The table below lists the maximum gap near the Fermi level and defect formation energy of 12 point defects in crystals that contain fluorine, all calculated with PBEsol in Quantum ESPRESSO.

```
crystal     crystal structure                                                                                            defect  max. gap near the Fermi level (eV)  defect formation energy (eV)
CaCdF4                   R-3m                                                                 Cd interstitial, cell of 25 atoms                                 2.9                          3.13
Li2MnF6              P4_2/mnm                                                         F vacancy (site 1 of 2), cell of 35 atoms                                 0.8                          3.08
AlGaF6                 P4/mmm                                                                 Al interstitial, cell of 33 atoms                                 3.5                          3.84
Na4LiF5                  R-3m                                                         F vacancy (site 2 of 3), cell of 29 atoms                                 4.7                          6.50
Cs2SiF6                 Fm-3m                                                                      Cs vacancy, cell of 35 atoms                                 7.4                          7.10
CsCaF3       cubic perovskite                                                                      Cs vacancy, cell of 34 atoms                                 7.1                          6.52
BaLiF3       cubic perovskite                                                                       F vacancy, cell of 39 atoms                                 5.3                          6.54
K2AlF5                 P4/mmm                                                                  K interstitial, cell of 33 atoms                                 6.2                          1.36
Rb4TiPtF12              P-3m1                                                                  F interstitial, cell of 37 atoms                                 2.6                          0.87
Pb2BrClF2                P4mm                                                                  O interstitial, cell of 25 atoms                                 2.6                          1.04
CaPbF4                   R-3m  F vacancy (next to 1 Ca, 6 F and 3 Pb), −1% biaxial strain in the (0001) plane, cell of 23 atoms                                 3.0                          5.06
NiPtF6                    R-3                                                                  H interstitial, cell of 33 atoms                                 0.6                          0.12
```

If you plot the maximum gap near the Fermi level against the defect formation energy, most points follow a rising trend, so a higher defect formation energy usually means a larger maximum gap near the Fermi level. Not every pair follows the trend. Compare the F vacancy in CaPbF4 and the K interstitial in K2AlF5: the defect formation energy is 5.06 eV for the F vacancy in CaPbF4 and 1.36 eV for the K interstitial in K2AlF5, while the maximum gap near the Fermi level is 3.0 eV and 6.2 eV, so here the maximum gap near the Fermi level is smaller for the crystal whose defect formation energy is higher. Of all the crystals here, the Cs vacancy in Cs2SiF6 has the largest maximum gap near the Fermi level (7.4 eV), while the H interstitial in NiPtF6 has the smallest (0.6 eV).

The defect energies are for neutral defects, with atoms exchanged with the pure elements.